**Computed values of density and volume per atom, crystals of space group Fd-3m**

Listed below are the density and volume per atom of 10 crystals of space group Fd-3m, as calculated with SevenNet-0+D3(BJ) in SevenNet 0.13.0. Keep in mind that the mean atomic mass comes from the chemical formula, not from the calculations.

| crystal | density (g/cm³) | volume per atom (Å³) | mean atomic mass (u) |
|---|---|---|---|
| Si3N4 | 4.008 | 8.30 | 20.0 |
| RbGaO2 | 4.198 | 18.51 | 46.8 |
| VAgO3 | 5.594 | 12.28 | 41.4 |
| Zr3N4 | 5.718 | 13.68 | 47.1 |
| AgNbO3 | 5.731 | 14.42 | 49.8 |
| AgPO3 | 6.151 | 10.09 | 37.4 |
| In2Si2O7 | 6.178 | 9.72 | 36.2 |
| Ge3N4 | 6.454 | 10.07 | 39.1 |
| In2Ge2O7 | 6.827 | 10.77 | 44.3 |
| TaAgO3 | 7.853 | 14.24 | 67.4 |

- In most cases, the crystal with the higher mean atomic mass also has the larger volume per atom.
- An exception: TaAgO3 has a mean atomic mass of 67.4 u and RbGaO2 one of 46.8 u, so the mean atomic mass of TaAgO3 is higher. Even so, the volume per atom of TaAgO3 (14.24 Å³) is smaller than that of RbGaO2 (18.51 Å³).
- RbGaO2 and Zr3N4 have nearly the same mean atomic mass (46.8 u and 47.1 u), but clearly different values of the volume per atom: 18.51 Å³ and 13.68 Å³.
- RbGaO2 has the largest volume per atom of all entries (18.51 Å³), while Si3N4 has the smallest (8.30 Å³).